Data set: volume per atom and density of crystals of space group Cm

This data set contains 10 crystals of space group Cm. For each, GPAW with r2SCAN provides the calculated volume per atom and density.

\begin{tabular}{lrr}
\hline
crystal & volume per atom (Å³) & density (g/cm³) \\
\hline
Cu5Ag4Sn2Sb & 16.5 & 9.308 \\
Ge7Sn3C2 & 21.4 & 5.755 \\
VWSi3Ge & 13.5 & 8.011 \\
Al2AsP & 21.7 & 3.053 \\
Zn3HgSe2S2 & 22.6 & 5.688 \\
Al5Ni2Cu2Rh & 13.6 & 5.884 \\
Al5Ga3As8 & 22.9 & 4.270 \\
Zn5SeS4 & 20.0 & 4.435 \\
ZnCdO2 & 13.9 & 6.285 \\
GaInAs2 & 25.6 & 5.428 \\
\hline
\end{tabular}

- Crystals with a higher density mostly have a smaller volume per atom.
- Compare GaInAs2 with Al2AsP: GaInAs2 has a higher density (5.428 g/cm³ against 3.053 g/cm³), and still its volume per atom is larger (25.6 Å³ against 21.7 Å³).
- The larger volume per atom of GaInAs2 would lower its density, but its atoms average 84 u, while those of Al2AsP average 40 u. That difference in mass makes GaInAs2 the denser crystal.
- Cu5Ag4Sn2Sb and Al5Ni2Cu2Rh give another counterexample. Compared with Al5Ni2Cu2Rh, Cu5Ag4Sn2Sb shows a higher density (9.308 g/cm³ versus 5.884 g/cm³) together with a larger volume per atom (16.5 Å³ versus 13.6 Å³).
- Although Cu5Ag4Sn2Sb has the larger volume per atom, it is denser than Al5Ni2Cu2Rh, because its atoms are heavier on average: 92 u against 48 u.